Calculated density and net spin moment per atom for crystals that contain oxygen

For 15 crystals that contain oxygen, density and net spin moment per atom were calculated with PBEsol, using Quantum ESPRESSO 7.5. The results are collected below.

<table>
<tr><th>crystal</th><th>density (g/cm³)</th><th>net moment per atom (μB)</th></tr>
<tr><td>NiMoPb2O6 (Fm-3m)</td><td>9.100</td><td>0.20</td></tr>
<tr><td>La2VPtO6 (P4/mmm)</td><td>8.332</td><td>0.19</td></tr>
<tr><td>Ru3O4 (Fd-3m)</td><td>7.839</td><td>0.09</td></tr>
<tr><td>La2FeBiO6 (R-3)</td><td>7.420</td><td>0.50</td></tr>
<tr><td>ScFeBiSbO6 (R3)</td><td>6.736</td><td>0.50</td></tr>
<tr><td>YFeO3 (cubic perovskite)</td><td>6.231</td><td>0.50</td></tr>
<tr><td>MnO (rock salt)</td><td>5.756</td><td>2.27</td></tr>
<tr><td>GaFe3O6 (R3)</td><td>5.677</td><td>0.50</td></tr>
<tr><td>GaFe2O4 (spinel)</td><td>5.593</td><td>1.29</td></tr>
<tr><td>MgFe2O3 (I4/mmm)</td><td>5.365</td><td>1.33</td></tr>
<tr><td>YFeO3 (P6_3/mmc)</td><td>5.248</td><td>0.83</td></tr>
<tr><td>SrMnO3 (P6_3/mmc)</td><td>5.213</td><td>0.60</td></tr>
<tr><td>MnCrO4 (Cmmm)</td><td>5.160</td><td>0.15</td></tr>
<tr><td>Ti2NbVO8 (Cmm2)</td><td>4.813</td><td>0.16</td></tr>
<tr><td>NiN2O6 (Pa-3)</td><td>3.053</td><td>0.22</td></tr>
</table>

The net spin moment per atom ranges from 0.09 μB for Ru3O4 to 2.27 μB for MnO. Compared crystal by crystal, net spin moment per atom and density follow no recognizable pattern.